## Formation energy, density of states near the Fermi level, density and mean nearest-neighbour distance of crystals that contain niobium

Each of the 13 crystals that contain niobium in the table was calculated with r2SCAN in the unnamed code, and the columns give the formation energy, density of states near the Fermi level, density and mean nearest-neighbour distance that came out.

\begin{tabular}{lrrrrr}
\hline
crystal & structure & formation energy (eV/atom) & DOS within 0.2 eV of the Fermi level (states/eV per atom) & density (g/cm³) & mean nearest-neighbour distance (Å) \\
\hline
MgNbAl2O6 & R32 & -2.8483 & 0.451 & 4.7 & 1.8984 \\
NbAl5Ir2 & I4/mmm & -0.7266 & 0.105 & 8.5 & 2.5944 \\
Nb2AlC & P6\_3/mmc & -0.6290 & 0.370 & 6.4 & 2.3551 \\
SrNbO3 & cubic perovskite & -3.0919 & 0.241 & 5.8 & 2.1862 \\
Nb2N3 & P-3m1 & -0.9115 & 0.389 & 7.2 & 1.8559 \\
NbCu & WC type & 0.2615 & 0.762 & 8.6 & 2.7438 \\
Nb3Sb2 & R-3m & -0.2783 & 0.645 & 8.1 & 2.8736 \\
NbCo2 & cubic Laves & 0.0037 & 1.475 & 9.4 & 2.4956 \\
LiNbF3 & P6\_3/mmc & -2.2099 & 1.287 & 3.0 & 1.8661 \\
TaNb4CN4 & P3m1 & -1.1399 & 0.287 & 9.4 & 2.2197 \\
NbWSi2 & Immm & -0.0278 & 0.515 & 9.2 & 2.5450 \\
Nb2CoNi2Si4 & P3m1 & -0.1995 & 0.530 & 6.0 & 2.3507 \\
Nb5V4W & P4/mmm & 0.0462 & 1.565 & 8.9 & 2.7431 \\
\hline
\end{tabular}

There is a tendency in the table: a larger mean nearest-neighbour distance mostly comes with a higher formation energy. The tendency does not hold for NbAl5Ir2 and Nb2CoNi2Si4. The mean nearest-neighbour distance of NbAl5Ir2 is larger, 2.5944 Å compared with 2.3507 Å, but its formation energy, -0.7266 eV/atom, is lower than that of Nb2CoNi2Si4, -0.1995 eV/atom.

The formation energy spans the range from -3.0919 eV/atom for SrNbO3 to 0.2615 eV/atom for NbCu. A similar mean nearest-neighbour distance does not mean a similar formation energy. SrNbO3 and TaNb4CN4 have 2.1862 Å and 2.2197 Å for the mean nearest-neighbour distance, but -3.0919 eV/atom and -1.1399 eV/atom for the formation energy.